The volume per atom and effective hole mass of crystals of space group C2

For 20 crystals of space group C2, the table gives the volume per atom and effective hole mass as PBEsol calculations in GPAW yield them. Unlike the other columns, the mean atomic mass needs no calculation, since the formula fixes it.

```json
[
  {"crystal": "Al3InHg2Se8", "mean atomic mass (u)": 87.8, "volume per atom (Å³)": 25.95, "hole mass (mₑ)": 0.3},
  {"crystal": "Al2CdTe2Se2", "mean atomic mass (u)": 82.8, "volume per atom (Å³)": 28.45, "hole mass (mₑ)": 0.3},
  {"crystal": "AuAsP2O7", "mean atomic mass (u)": 40.5, "volume per atom (Å³)": 12.88, "hole mass (mₑ)": 2.0},
  {"crystal": "Al2Ag2SeS3", "mean atomic mass (u)": 55.6, "volume per atom (Å³)": 21.51, "hole mass (mₑ)": 0.5},
  {"crystal": "Mg2Ge2SbAs2P", "mean atomic mass (u)": 62.1, "volume per atom (Å³)": 25.36, "hole mass (mₑ)": 0.1},
  {"crystal": "ZnCd2S3", "mean atomic mass (u)": 64.4, "volume per atom (Å³)": 22.66, "hole mass (mₑ)": 0.3},
  {"crystal": "Ga3In5Se8", "mean atomic mass (u)": 88.4, "volume per atom (Å³)": 25.26, "hole mass (mₑ)": 0.3},
  {"crystal": "PdPtAs4", "mean atomic mass (u)": 100.2, "volume per atom (Å³)": 19.47, "hole mass (mₑ)": 0.7},
  {"crystal": "Cu4SiCS6", "mean atomic mass (u)": 40.6, "volume per atom (Å³)": 17.39, "hole mass (mₑ)": 0.6},
  {"crystal": "Al5Ga2As7", "mean atomic mass (u)": 57.1, "volume per atom (Å³)": 22.98, "hole mass (mₑ)": 0.2},
  {"crystal": "Al2Ag2Se3S", "mean atomic mass (u)": 67.3, "volume per atom (Å³)": 23.08, "hole mass (mₑ)": 0.4},
  {"crystal": "BiSbS3", "mean atomic mass (u)": 85.4, "volume per atom (Å³)": 24.29, "hole mass (mₑ)": 0.6},
  {"crystal": "LaYTa2O8", "mean atomic mass (u)": 59.8, "volume per atom (Å³)": 12.80, "hole mass (mₑ)": 2.1},
  {"crystal": "AlIn4As3P2", "mean atomic mass (u)": 77.3, "volume per atom (Å³)": 25.76, "hole mass (mₑ)": 0.1},
  {"crystal": "YInSi2O7", "mean atomic mass (u)": 33.8, "volume per atom (Å³)": 12.48, "hole mass (mₑ)": 2.3},
  {"crystal": "CdPb2Te3", "mean atomic mass (u)": 151.6, "volume per atom (Å³)": 32.66, "hole mass (mₑ)": 0.3},
  {"crystal": "GaAg2BSe2S2", "mean atomic mass (u)": 64.8, "volume per atom (Å³)": 19.83, "hole mass (mₑ)": 0.7},
  {"crystal": "TiSnO4", "mean atomic mass (u)": 38.4, "volume per atom (Å³)": 23.57, "hole mass (mₑ)": 1.4},
  {"crystal": "ZrTiO4", "mean atomic mass (u)": 33.8, "volume per atom (Å³)": 12.77, "hole mass (mₑ)": 1.3},
  {"crystal": "Al3InHg2Te8", "mean atomic mass (u)": 115.6, "volume per atom (Å³)": 32.44, "hole mass (mₑ)": 0.2}
]
```

The 5 crystals that contain oxygen have a mean effective hole mass of 1.8 mₑ, the others one of 0.4 mₑ. The table shows a tendency for the volume per atom to decrease as the effective hole mass increases. CdPb2Te3 and Mg2Ge2SbAs2P run against this trend: CdPb2Te3 has the larger effective hole mass (0.3 mₑ against 0.1 mₑ), yet its volume per atom is larger, 32.66 Å³ against 25.36 Å³. Another pair runs against the tendency. Although TiSnO4 shows the larger effective hole mass (1.4 mₑ, compared with 0.6 mₑ for Cu4SiCS6), its volume per atom of 23.57 Å³ is larger than that of Cu4SiCS6 (17.39 Å³).